The table below lists formation energy, density of states near the Fermi level and Fermi velocity for 15 crystals that contain rhodium, calculated with PBEsol in VASP 6.6.1.

```
crystal,formation energy (eV/atom),DOS within 0.2 eV of the Fermi level (states/eV per atom),mean Fermi velocity (×10⁵ m/s)
NaRhO2 (R-3m),-1.214,0.234,1.515
HfInRh2 (Heusler),-0.774,0.838,3.405
Al2RhOs (Heusler),-0.752,0.318,7.992
Al2Rh (P4/mmm),-0.685,0.414,7.333
MnRh2Si (Heusler),-0.579,0.497,3.771
Ti2AlRh (P4/mmm),-0.570,1.075,3.289
LiMgRhSn (F-43m),-0.544,0.411,7.781
AlCuRh (P3m1),-0.264,0.462,5.475
RhMo (WC type),-0.118,0.929,4.926
PtRh3 (I4/mmm),-0.020,1.456,4.111
Co2RhIr (Cm),0.047,1.435,3.090
NiPd2Rh (Pmm2),0.079,1.716,2.280
Ni2AgRh (P3m1),0.207,1.510,2.113
AlRhMo (Pmmm),0.226,1.066,3.909
PtRhIr2 (P4/mmm),0.262,1.216,4.208
```

- Formation energy is highest for PtRhIr2 (0.262 eV/atom) and lowest for NaRhO2 (-1.214 eV/atom).
- Formation energy and density of states near the Fermi level tend to rise together: where formation energy is higher, density of states near the Fermi level is usually higher.
- An exception: LiMgRhSn has a formation energy of -0.544 eV/atom against -0.774 eV/atom for HfInRh2, so the higher value, but a density of states near the Fermi level of 0.411 states/eV per atom against 0.838 states/eV per atom, which is lower.